### Point defects in crystals that contain carbon: calculated defect formation energy and density of states near the Fermi level

Here you find 9 point defects in crystals that contain carbon with their defect formation energy and density of states near the Fermi level, each calculated with PBEsol in VASP 6.6.1.

| crystal | crystal structure | defect | defect formation energy (eV) | DOS within 0.4 eV of the Fermi level (states/eV per atom) |
|---|---|---|---|---|
| ZrTa4C5 | R-3m | Zr vacancy, cell of 39 atoms | 6.45 | 0.29 |
| Ti2InC | P6_3/mmc | C vacancy, cell of 31 atoms | 3.39 | 0.47 |
| Si4Ge3Sn2C3 | P3m1 | Sn vacancy (4-fold site), cell of 35 atoms | 4.44 | 0.24 |
| TiMo3CN3 | P3m1 | Mo vacancy (site 2 of 3), cell of 31 atoms | 4.78 | 0.42 |
| Zr2TaC3 | P-3m1 | C vacancy (next to 3 Ta and 3 Zr), cell of 23 atoms | 1.14 | 0.26 |
| Hf2Ti3C2N3 | R3m | C vacancy (site 2 of 2), cell of 39 atoms | 1.31 | 0.31 |
| Si4GeC3 | Pm | Ge vacancy (site 2 of 2), cell of 31 atoms | 0.02 | 0.14 |
| Si2GeC | P-4m2 | Si-on-Ge antisite, cell of 32 atoms | -0.17 | 0.20 |
| Zr2Hf2C3N | R-3m | N-on-C antisite (next to 3 Hf and 3 Zr), cell of 32 atoms | -2.08 | 0.19 |

The defect formation energy is highest for the Zr vacancy in ZrTa4C5, at 6.45 eV, and lowest for the N-on-C antisite in Zr2Hf2C3N, at -2.08 eV. In general, a higher density of states near the Fermi level goes with a higher defect formation energy in this table. Compare the C vacancy in Ti2InC and the Zr vacancy in ZrTa4C5: the density of states near the Fermi level is 0.47 states/eV per atom for the C vacancy in Ti2InC and 0.29 states/eV per atom for the Zr vacancy in ZrTa4C5, while the defect formation energy is 3.39 eV and 6.45 eV. So the C vacancy in Ti2InC has the higher density of states near the Fermi level but a lower defect formation energy. The defect energies assume neutral defects and atoms exchanged with the pure elements.